**Computed Drude plasma energy, product of resistivity and mean free path and density of states near the Fermi level for a set of crystals of space group P4/mmm**

This table gathers calculated values of the Drude plasma energy, product of resistivity and mean free path and density of states near the Fermi level for 11 crystals of space group P4/mmm. All of them come from r2SCAN calculations run in the unnamed code.

<table>
<tr><th>crystal</th><th>Drude plasma energy (eV)</th><th>resistivity × mean free path (×10⁻¹⁶ Ω m²)</th><th>DOS within 0.2 eV of the Fermi level (states/eV per atom)</th></tr>
<tr><td>Al3Ag</td><td>9.433</td><td>7.67</td><td>0.3</td></tr>
<tr><td>Zn2CuAg</td><td>9.107</td><td>8.21</td><td>0.2</td></tr>
<tr><td>InCuAu2</td><td>8.504</td><td>9.04</td><td>0.3</td></tr>
<tr><td>In4NiAu</td><td>7.119</td><td>10.85</td><td>0.4</td></tr>
<tr><td>Pd4SiGe</td><td>6.837</td><td>10.97</td><td>0.3</td></tr>
<tr><td>AlNiCu2</td><td>6.533</td><td>7.75</td><td>0.4</td></tr>
<tr><td>TaAu3</td><td>6.530</td><td>9.05</td><td>0.5</td></tr>
<tr><td>TiAl2Ru3</td><td>6.103</td><td>7.91</td><td>0.6</td></tr>
<tr><td>NbCu2Pt</td><td>5.767</td><td>6.44</td><td>1.1</td></tr>
<tr><td>TaCo2Ru</td><td>5.032</td><td>7.26</td><td>0.9</td></tr>
<tr><td>Al2Mo</td><td>3.930</td><td>15.76</td><td>0.5</td></tr>
</table>

In general, a higher density of states near the Fermi level goes along with a lower Drude plasma energy in these crystals, with some exceptions. Not every pair fits the tendency. The density of states near the Fermi level of NbCu2Pt (1.1 states/eV per atom) is higher than that of Al2Mo (0.5 states/eV per atom), but the Drude plasma energy of NbCu2Pt, 5.767 eV, is higher than the 3.930 eV found for Al2Mo. Among all entries, Al3Ag shows the highest Drude plasma energy and Al2Mo the lowest Drude plasma energy, with values of 9.433 eV and 3.930 eV respectively.